### Calculated distance to the site's neighbours and change in volume per atom of antimony-doped crystals

Calculations with PET-MAD-S 1.6, carried out in UPET, give the distance to the site's neighbours and change in volume per atom of the 17 antimony-doped crystals listed below.

```
crystal    crystal structure                      defect  mean distance to neighbours (Å)  change in volume (%)
InSnBrO3                Pmmm  Sb-doped, cell of 24 atoms                           2.0778                  −0.2
SnC                   P6_3mc  Sb-doped, cell of 32 atoms                           2.1625                  −0.4
Mg5ZnO6                 Cmmm  Sb-doped, cell of 24 atoms                           2.2820                   7.8
Nb3CN2                 P-6m2  Sb-doped, cell of 24 atoms                           2.3779                   2.0
Si3Ge                    R3m  Sb-doped, cell of 28 atoms                           2.5681                   1.7
Ga2AsP                 P-4m2  Sb-doped, cell of 32 atoms                           2.5731                   1.6
FeTe2                   Pnnm  Sb-doped, cell of 24 atoms                           2.5863                  −0.3
Cu                       fcc  Sb-doped, cell of 27 atoms                           2.6316                   3.8
Ga7Te10                  R32  Sb-doped, cell of 34 atoms                           2.6404                  −0.4
Si3Ge5Sn2                 Cm  Sb-doped, cell of 30 atoms                           2.6544                   2.5
AlCo2Si2               P-3m1  Sb-doped, cell of 45 atoms                           2.6631                   1.8
Al2In3P5                 R3m  Sb-doped, cell of 30 atoms                           2.6804                   2.2
WSiGe                   I4mm  Sb-doped, cell of 27 atoms                           2.7360                   2.0
SiGe3Sn2                P3m1  Sb-doped, cell of 24 atoms                           2.7414                   2.3
Nb3S4                 P6_3/m  Sb-doped, cell of 28 atoms                           2.8262                   3.7
Li7Pb2                  Cmmm  Sb-doped, cell of 36 atoms                           3.0976                  −0.3
La2BiO2               I4/mmm  Sb-doped, cell of 25 atoms                           3.9561                   0.3
```

Judging from these values, distance to the site's neighbours and change in volume per atom are not related in any evident manner.